For 11 crystals of space group Amm2 that contain arsenic I have put together the mean nearest-neighbour distance and band gap below. None of these numbers are measured. They come from PBEsol calculations run in Quantum ESPRESSO 7.5.

| crystal | mean nearest-neighbour distance (Å) | band gap (eV) |
|---|---|---|
| GaIn3Sb3As | 2.686 | 0.00 |
| In4SbAs2P | 2.615 | 0.00 |
| Al4SbAs3 | 2.485 | 0.71 |
| Al4SbAs2P | 2.442 | 0.64 |
| Al2In2AsP3 | 2.431 | 1.27 |
| Ga4SbAs2P | 2.430 | 0.00 |
| Ga4AsP3 | 2.365 | 1.25 |
| GaIn3AsN3 | 2.122 | 0.00 |
| Al3Ga3As2N4 | 2.019 | 0.00 |
| MgSiAs2O8 | 1.718 | 2.21 |
| Al2B2AsN3 | 1.631 | 0.00 |

There is no clear pattern linking the band gap to the mean nearest-neighbour distance in these data. The mean nearest-neighbour distance ranges from 1.631 Å for Al2B2AsN3 up to 2.686 Å for GaIn3Sb3As. Take Al4SbAs2P 2.442 Å, Ga4SbAs2P 2.430 Å, In4SbAs2P 2.615 Å. Only one element is replaced each time, by the next one down the same group, yet the mean nearest-neighbour distance goes up at some steps and down at others.